For 11 point defects in crystals that contain zinc, the gap between filled and empty levels and outward shift of the neighbours were calculated in VASP 6.6.1 with PBE. The results are tabulated here.

```
crystal,crystal structure,defect,gap between filled and empty levels (eV),mean outward shift of neighbours (Å)
MgHf2ZnO6,R3,"Mg vacancy, cell of 39 atoms",0.116,0.234
MgZn3O4,P-43m,"Zn vacancy, cell of 31 atoms",0.000,0.224
ZnGaTlO4,R3m,"Tl-on-Ga antisite, cell of 28 atoms",0.131,0.190
Mg6ZnCdO8,P4/mmm,"Zn-on-Mg antisite (site 2 of 3), cell of 32 atoms",1.154,0.031
Mg7ZnO8,P2/m,"O vacancy (site 1 of 4), cell of 31 atoms",1.380,0.013
MgZn2O3,Cm,"Mg-on-Zn antisite (site 3 of 4), cell of 36 atoms",1.643,-0.021
ZnSe,wurtzite,"Se vacancy, +2% biaxial strain in the (0001) plane, cell of 35 atoms",1.252,-0.076
TiZn,CsCl type,"Zn vacancy, cell of 31 atoms",0.000,-0.128
Zn3TeSeS,P3m1,"Zn vacancy (next to 3 Se and 1 Te), +0.75% biaxial strain in the (0001) plane, cell of 23 atoms",0.000,-0.134
Zn5TeSeS3,R3m,"S vacancy (site 3 of 3), cell of 29 atoms",0.111,-0.198
MgZnO2,P3m1,"O vacancy (site 8 of 8), cell of 47 atoms",1.496,-0.217
```

The gap between filled and empty levels and the outward shift of the neighbours show no consistent connection here. Of all entries, the Mg vacancy in MgHf2ZnO6 shows the largest outward shift of the neighbours (0.234 Å) and the O vacancy in MgZnO2 the smallest outward shift of the neighbours (-0.217 Å).